# Table of ionisation energy, minimum direct gap and electron affinity for films with (100) faces that contain oxygen

The table lists the ionisation energy, minimum direct gap and electron affinity of 13 films with (100) faces that contain oxygen. All values were calculated with PBE0@PBE in GPAW. The crystal structures had been relaxed with PBE before these calculations.

```
crystal            crystal structure                   film  ionisation energy (eV)  minimum direct gap (eV)  electron affinity (eV)
GeSnO4(100)                     Cmmm                  9.8 Å                    9.50                      2.7                    6.84
SiGeO4(100)                     Cmmm                  6.1 Å                   10.00                      5.5                    4.45
SiO2(100)                       P2_1                 13.1 Å                    8.29                      4.2                    4.06
NbSi2BiO8(100)                 I-4m2                 10.3 Å                    7.80                      4.1                    3.71
SiGeN2O(100)                    P2_1                  9.7 Å                    8.11                      5.1                    3.12
ZrHfO4(100)                     P2_1                 15.3 Å                    8.81                      6.1                    2.72
BAsO4(100)                       I-4                  6.9 Å                    8.75                      6.3                    2.48
CdSn2O3(100)                    C2/m                  9.1 Å                    5.42                      3.1                    2.38
BaLaGaO4(100)                   I4mm                  6.0 Å                    5.39                      3.5                    2.15
KLaPdO3(100)                    C2/m                 13.0 Å                    4.60                      3.1                    1.78
HfO2(100)                   P4_2/nmc                  5.4 Å                    6.45                      5.0                    1.42
Cs3Na6B3S2O7(100)                  –  9 Å, S at the surface                    4.77                      3.9                    1.15
Na4ZrCO6(100)                     C2                  4.7 Å                    5.78                      4.9                    1.15
```

Among the crystals, 3 contain germanium. Their mean electron affinity is 4.80 eV, against 2.30 eV for the rest. In most cases, a higher ionisation energy goes with a larger electron affinity. BAsO4(100) and NbSi2BiO8(100) go against this tendency. The ionisation energy of BAsO4(100) is higher, 8.75 eV against 7.80 eV. Yet its electron affinity is smaller, 2.48 eV against 3.71 eV.